Below are calculated values of the work function and density of states near the Fermi level for 18 films that contain iridium. The method throughout was PBE, run in SIESTA. The crystal structures had been relaxed beforehand with PBEsol.

\begin{tabular}{lrrrr}
\hline
crystal & crystal structure & film & work function (eV) & DOS within 0.2 eV of the Fermi level (states/eV per atom) \\
\hline
CoNiIrSi6(100) & I4mm & 5.7 Å & 4.8 & 0.38 \\
IrRu(10-10) & P-3m1 & 4.7 Å & 4.9 & 1.06 \\
Co6Ir(100) & C2/m & 8.2 Å & 4.3 & 1.06 \\
Ti2CoIrSi4(100) & – & 8 Å, Co at the surface & 4.5 & 0.65 \\
Rh2IrSn(100) & I4/mmm & 5.9 Å & 4.6 & 0.90 \\
ZnIrRuSn(110) & P4mm & 4.4 Å & 4.4 & 1.07 \\
RhIr3(010) & C2/m & 8.1 Å & 4.4 & 1.31 \\
IrO2(100) & rutile & 4.5 Å & 5.9 & 0.92 \\
Cs2IrCl6(111) & Fm-3m & 17.5 Å & 5.5 & 0.76 \\
TiIrO4(010) & Cmmm & 12.9 Å & 5.8 & 0.47 \\
Al4CuIr(100) & I422 & 12.1 Å & 4.1 & 0.39 \\
ZnAlIr4B4(110) & C2/m & 5.7 Å & 4.2 & 0.57 \\
LaIrP(110) & I4\_1md & 7.3 Å & 3.2 & 0.48 \\
Mn2AuIr(110) & P4/mmm & 5.9 Å & 4.4 & 0.94 \\
Ti2AlCo2Ir(010) & Amm2 & 3.8 Å & 3.7 & 0.71 \\
ScIr3(111) & Cu3Au type & 6.7 Å & 4.3 & 0.96 \\
VIr3(111) & Cu3Au type & 6.6 Å & 5.1 & 1.00 \\
TiIrSi2(100) & Pmn2\_1 & 5.9 Å & 4.4 & 0.61 \\
\hline
\end{tabular}

Density of states near the Fermi level and work function do not appear to be connected in any clear way across these crystals. The highest density of states near the Fermi level in the table belongs to RhIr3(010) (1.31 states/eV per atom), and the lowest to CoNiIrSi6(100) (0.38 states/eV per atom). Taking only the 3 crystals that contain silicon gives a mean density of states near the Fermi level of 0.55 states/eV per atom. The rest of the table gives 0.84 states/eV per atom.